What follows is a table of 13 sulfur vacancies together with their gap between filled and empty levels and defect formation energy. The values are not measured but calculated, using PBE+D3(BJ) as implemented in the unnamed plane-wave code.

| crystal | crystal structure | defect | gap between filled and empty levels (eV) | defect formation energy (eV) |
|---|---|---|---|---|
| HfSeS | P3m1 | S vacancy, +1.5% biaxial strain in the (0001) plane, cell of 26 atoms | 0.00 | 4.1 |
| HfS2 | CdI2 type | S vacancy, cell of 26 atoms | 0.00 | 1.4 |
| HfSn3S8 | Cm | S vacancy (site 1 of 8), cell of 23 atoms | 0.00 | 1.8 |
| Mo4TeSe4S3 | P3m1 | S vacancy (site 1 of 3), cell of 47 atoms | 0.00 | 3.6 |
| Mo2SeS3 | P3m1 | S vacancy (site 3 of 3), cell of 23 atoms | 0.04 | 3.5 |
| In4Te2SeS | P3m1 | S vacancy, cell of 31 atoms | 0.15 | 2.7 |
| Pt2SnS6 | P-3m1 | S vacancy (site 3 of 3), cell of 35 atoms | 0.15 | 2.2 |
| Mo4Se5S3 | Cm | S vacancy (site 3 of 3), cell of 23 atoms | 0.29 | 3.5 |
| WSeS | P-6m2 | S vacancy (site 1 of 2), cell of 47 atoms | 0.33 | 3.7 |
| HfSnSe2S2 | P3m1 | S vacancy (next to 3 Sn), cell of 23 atoms | 0.40 | 1.8 |
| Sn2SeS3 | P-3m1 | S vacancy, cell of 35 atoms | 0.46 | 1.9 |
| SnS2 | CdI2 type | S vacancy, +1.6% biaxial strain in the (0001) plane, cell of 26 atoms | 0.47 | 1.2 |
| Ga3InS4 | P3m1 | S vacancy (site 3 of 4), cell of 31 atoms | 0.51 | 3.2 |

As far as this set of crystals is concerned, the gap between filled and empty levels gives no clear indication of the defect formation energy.